We calculate the formation energy and mean nearest-neighbour distance of 8 crystals of space group P6_3/mmc that contain scandium with PET-OMAD-S in UPET 0.3.1 and collect the values in the table below. The mean atomic mass is not a result of the calculations but follows from the formula.

\begin{tabular}{lrrr}
\hline
crystal & formation energy (eV/atom) & mean atomic mass (u) & mean nearest-neighbour distance (Å) \\
\hline
ScAl3C3 & -0.38 & 23.13 & 2.06 \\
ScHf3 & -0.01 & 145.11 & 3.09 \\
MgSc2N & -1.09 & 32.06 & 2.45 \\
ScHfSi & -0.57 & 83.84 & 2.75 \\
Sc3Al & -0.28 & 40.46 & 3.04 \\
Mg2Sc & 0.03 & 31.19 & 3.18 \\
Sc2Ge & -0.68 & 54.18 & 2.79 \\
Sc2Si & -0.63 & 39.33 & 2.77 \\
\hline
\end{tabular}

The mean nearest-neighbour distance ranges from 2.06 Å for ScAl3C3 to 3.18 Å for Mg2Sc. Crystals with a larger mean nearest-neighbour distance mostly have a higher formation energy as well. Sc2Ge and ScAl3C3 go against this tendency: Sc2Ge has the larger mean nearest-neighbour distance (2.79 Å against 2.06 Å), yet its formation energy is lower (-0.68 eV/atom against -0.38 eV/atom).